# Sheets that contain sulfur: electron affinity and band gap

Listed here are 7 sheets that contain sulfur together with their electron affinity and band gap, each obtained from an optB88-vdW calculation in CP2K 2026.2. The crystal structures had been relaxed with PBE+D3(BJ) before these calculations.

\begin{tabular}{lrrr}
\hline
crystal & form & electron affinity (eV) & band gap (eV) \\
\hline
TiSn2S6 & 2 layers & 6.177 & 0.54 \\
PtS2 & 3 layers & 5.005 & 0.59 \\
BiSbS3 & 2 layers & 5.498 & 0.75 \\
PtSn2Se2S4 & 2 layers & 5.238 & 0.97 \\
In3Se2S & 2 layers & 4.962 & 1.07 \\
InS & turned 180°, S over a hollow & 5.139 & 1.26 \\
WS2 & 2 layers & 4.133 & 1.36 \\
\hline
\end{tabular}

As a rule, though with some exceptions, the crystals with the larger electron affinities have the smaller band gaps. Not every pair follows the pattern. For PtSn2Se2S4 and PtS2, the electron affinities are 5.238 eV and 5.005 eV, so PtSn2Se2S4 has the larger electron affinity, yet the band gaps are 0.97 eV and 0.59 eV, and the band gap of PtSn2Se2S4 is the larger one. With electron affinities of 5.005 eV and 4.962 eV, PtS2 and In3Se2S are almost alike in this respect, yet their band gaps of 0.59 eV and 1.07 eV are clearly apart.